This table covers 14 crystals of space group P-3m1. Listed are effective hole mass and band gap, calculated at the PBE level with CP2K 2026.2. All structures had been relaxed with PBEsol before these calculations.

| crystal | hole mass (mₑ) | band gap (eV) |
|---|---|---|
| Sc5InN6 | 0.389 | 0.347 |
| CaZn2As2 | 0.145 | 0.486 |
| Li2AuCl3 | 1.218 | 1.441 |
| SnSiO4 | 2.123 | 1.567 |
| LuGa2InO6 | 2.547 | 1.755 |
| YGa2InO6 | 1.984 | 1.941 |
| ScGa2InO6 | 2.276 | 2.158 |
| AlGa2InO6 | 1.673 | 2.196 |
| K9Te3HF2 | 0.802 | 2.910 |
| K9Te3H2F | 0.869 | 3.078 |
| TiSiO4 | 1.138 | 3.299 |
| Ba3ZrHf2O9 | 1.138 | 3.415 |
| YScO3 | 1.170 | 3.587 |
| Y2O3 | 0.884 | 4.229 |

The data show no consistent pattern between effective hole mass and band gap. The largest effective hole mass in the table belongs to LuGa2InO6 at 2.547 mₑ, the smallest to CaZn2As2 at 0.145 mₑ.